Computed density and bulk modulus in crystals that contain nickel

For 18 crystals that contain nickel, the density and bulk modulus were calculated with LDA, using SIESTA. The values are collected below.

| crystal | structure | density (g/cm³) | bulk modulus (GPa) |
|---|---|---|---|
| Mg2Ni | antifluorite | 3.32 | 58 |
| BaNiAgP2 | I-4m2 | 6.45 | 69 |
| NiPtTe2 | R3m | 10.24 | 75 |
| Al6Ni2Ru | P-3m1 | 4.64 | 125 |
| NiSiGe | P4/nmm | 6.35 | 145 |
| NiSn | CsCl type | 9.72 | 148 |
| TiNiSn | half-Heusler | 7.56 | 158 |
| InNi | CsCl type | 9.94 | 161 |
| MgZnNi2 | Heusler | 7.31 | 173 |
| MnNi2Sn | Heusler | 9.47 | 184 |
| MnNi | CsCl type | 8.32 | 192 |
| Ni3Sn | Cu3Au type | 10.06 | 214 |
| TaNiSi | half-Heusler | 10.30 | 220 |
| FeNi | P4/mmm | 9.21 | 246 |
| ZnNiPt2 | C2/m | 16.20 | 257 |
| Ni3Pt | Cu3Au type | 13.64 | 267 |
| FeNi3 | Cu3Au type | 9.40 | 269 |
| NiRu | P4/mmm | 11.40 | 314 |

The density and the bulk modulus tend to go together. A higher density usually comes with a higher bulk modulus. NiPtTe2 and MnNi go the other way. Although the density of NiPtTe2 is higher (10.24 g/cm³ versus 8.32 g/cm³), its bulk modulus of 75 GPa is lower than the 192 GPa found for MnNi. The bulk modulus ranges from 58 GPa for Mg2Ni up to 314 GPa for NiRu. Measured volumes are usually a little larger than those from LDA, so the calculated densities are a little high.